Table of crystals that contain germanium with mean nearest-neighbour distance and elastic constant C33

The table holds 12 crystals that contain germanium. It lists their mean nearest-neighbour distance and elastic constant C33. MACE 0.3.16 was used to compute these with MACE-MPA-0.

```
crystal              mean nearest-neighbour distance (Å)  C33 (GPa)
Ge4Te3Se (P4/mmm)                                  2.918        144
SiGe2Pb (R3m)                                      2.501         87
SiGe2Sn3 (P3m1)                                    2.618         95
Ti3NiPt2Ge3 (I-4m2)                                2.530        203
Ge7Se5S2 (R-3m)                                    2.788         88
SrGeN2 (P4/nmm)                                    2.059        209
Ni3Si4Ge (R3)                                      2.455        169
HfGe2SnO8 (I-4m2)                                  1.826        405
HfGeO4 (I4_1/amd)                                  1.822        430
YMn2Ge2C (P4/mmm)                                  2.272        221
Co3NiSi3Ge (R3)                                    2.333        361
PdGeO2 (P4/mmm)                                    2.153        125
```

The largest mean nearest-neighbour distance belongs to Ge4Te3Se, with 2.918 Å. The smallest belongs to HfGeO4, with 1.822 Å. Crystals with a higher elastic constant C33 mostly have a smaller mean nearest-neighbour distance. This is a tendency, not a strict rule. Ge4Te3Se and SiGe2Pb go against this tendency. Ge4Te3Se has the higher elastic constant C33, 144 GPa against 87 GPa. Yet its mean nearest-neighbour distance is larger, 2.918 Å against 2.501 Å.